This table covers maximum gap near the Fermi level and substitution energy for 10 point defects in crystals that contain phosphorus. The numbers come from calculations. They were run in VASP with PBE.

| crystal | crystal structure | defect | max. gap near the Fermi level (eV) | substitution energy (eV) |
|---|---|---|---|---|
| K2PH4N | Pm | Ca-doped, cell of 32 atoms | 1.948 | -0.2 |
| RuP2 | Pnnm | Rh-doped, cell of 24 atoms | 0.218 | 0.2 |
| Al3As2P | Cm | Mg-doped, cell of 36 atoms | 1.492 | 0.9 |
| AlIn2AsP2 | P3m1 | Zn-doped, +1.5% biaxial strain in the (0001) plane, cell of 24 atoms | 0.548 | 1.2 |
| NaSnP | Cmc2_1 | Si-doped, +1% biaxial strain in the (10-10) plane, cell of 24 atoms | 0.348 | 1.5 |
| AlInP2 | R3m | Pb-doped, cell of 28 atoms | 0.702 | 1.6 |
| Li3PSe4 | I-42m | Zn-doped, cell of 32 atoms | 1.655 | 1.7 |
| Al2AsP | P3m1 | Ge-doped, cell of 36 atoms | 0.981 | 1.8 |
| BP | zinc blende | Si-doped, cell of 54 atoms | 1.174 | 1.8 |
| Al4SbAsP2 | P-42m | C-doped, cell of 32 atoms | 0.336 | 2.3 |

Compare the maximum gap near the Fermi level with the substitution energy. No clear pattern appears. Ca-doped K2PH4N has the largest maximum gap near the Fermi level in the table, at 1.948 eV. Rh-doped RuP2 has the smallest, at 0.218 eV.

The defects are neutral. Their energies refer to atoms exchanged with the pure elements.